Below are change in volume per atom, distance to the site's neighbours, substitution energy and maximum atomic spin moment of 9 rhenium-doped crystals, all computed with r2SCAN+rVV10 using the unnamed plane-wave code.

```
crystal	crystal structure	defect	change in volume (%)	mean distance to neighbours (Å)	substitution energy (eV)	max. spin moment of an atom (μB)
Rb3Cr2Cl9	P6_3/mmc	Re-doped, cell of 28 atoms	0.2	2.3916	3.68	2.6
Mn3Al10	P6_3/mmc	Re-doped, cell of 26 atoms	1.7	2.6508	-0.04	2.2
LaNbO4	I4_1/a	Re-doped, cell of 48 atoms	0.0	1.8529	5.66	0.9
Ni	fcc	Re-doped, cell of 27 atoms	1.5	2.4663	0.52	0.8
SnS	Pnma	Re-doped, cell of 32 atoms	-2.2	2.3708	3.66	0.7
SiGe	zinc blende	Re-doped, cell of 54 atoms	0.3	2.4101	3.35	0.7
ZnTe	zinc blende	Re-doped, cell of 32 atoms	-0.2	2.5886	4.83	0.6
HfO2	P4_2/nmc	Re-doped, cell of 48 atoms	-0.9	1.9934	8.55	0.6
SiC	P6_3mc	Re-doped, cell of 32 atoms	2.2	1.9948	5.06	0.5
```

Crystals whose substitution energy is higher tend to have a smaller distance to the site's neighbours. An exception: Re-doped ZnTe has the higher substitution energy (4.83 eV against 3.66 eV for Re-doped SnS) but a larger distance to the site's neighbours (2.5886 Å against 2.3708 Å). With 8.55 eV, Re-doped HfO2 tops the table in substitution energy. At the bottom is Re-doped Mn3Al10, with -0.04 eV. The energies given are for neutral defects and for exchange of atoms with the pure elements.